**On the bulk modulus, band gap and Young's modulus of crystals of space group I4/mmm that contain oxygen**

Using the unnamed code with r2SCAN, we computed bulk modulus, band gap and Young's modulus for 8 crystals of space group I4/mmm that contain oxygen. The values follow.

```
crystal        bulk modulus (GPa)  band gap (eV)  Young's modulus (GPa)
Ba3Zr2O7                    130.3           3.72                    179
Ba3Sn2O7                    125.2           2.62                    174
Zr2N2O                      157.2           2.04                    112
BaO2                         77.4           2.69                    102
Ba2Fe2Se2OF2                 71.1           0.00                     92
LiAgO                        73.3           1.49                     68
Ba2Fe2Se2Cl2O                58.1           0.00                     56
Ba8Sb4H2O                    34.9           0.96                     54
```

Crystals whose Young's modulus is higher tend to have a larger band gap as well. One case against the tendency is Ba2Fe2Se2OF2 versus Ba8Sb4H2O: Young's modulus 92 GPa against 54 GPa, but band gap 0.00 eV against 0.96 eV, so the band gap of Ba2Fe2Se2OF2 is smaller.